### Computed distance to the site's neighbours, maximum gap near the Fermi level and change in volume per atom of point defects in crystals that contain silicon

We calculate the distance to the site's neighbours, maximum gap near the Fermi level and change in volume per atom of 7 point defects in crystals that contain silicon with GFN1-xTB in tblite and collect the values in the table below.

```
crystal  crystal structure                                                               defect  mean distance to neighbours (Å)  max. gap near the Fermi level (eV)  change in volume (%)
SiC                 P6_3mc                      25% B, +4.5% biaxial strain in the (0001) plane                           2.0618                                0.67                  3.46
Si4SnC5                R3m                                           Bi-doped, cell of 40 atoms                           2.1690                                1.45                  1.95
Si5SnC6               P3m1                                                                5% Ga                           2.0926                                1.49                  0.77
SiGe           zinc blende                                                              3.7% Ga                           2.5300                                0.31                  0.54
Si                I4_1/amd    In-doped, +1% biaxial strain in the (001) plane, cell of 54 atoms                           2.6604                                0.24                  0.47
Si3Ge                 P3m1  P-doped, −1.5% biaxial strain in the (0001) plane, cell of 36 atoms                           2.3699                                0.31                 -0.33
Si3Ge2                 R3m                                                              5.56% B                           2.1380                                0.31                 -3.22
```

- Of all entries, In-doped Si reaches the largest distance to the site's neighbours (2.6604 Å), while SiC with 25% B stays at the smallest (2.0618 Å).
- The maximum gap near the Fermi level and the distance to the site's neighbours largely move in opposite directions.
- Bi-doped Si4SnC5 and SiC with 25% B go against this tendency: Bi-doped Si4SnC5 has the larger maximum gap near the Fermi level (1.45 eV against 0.67 eV), yet its distance to the site's neighbours is larger (2.1690 Å against 2.0618 Å).
- The 3 crystals that contain carbon have a mean distance to the site's neighbours of 2.1078 Å, the others one of 2.4246 Å.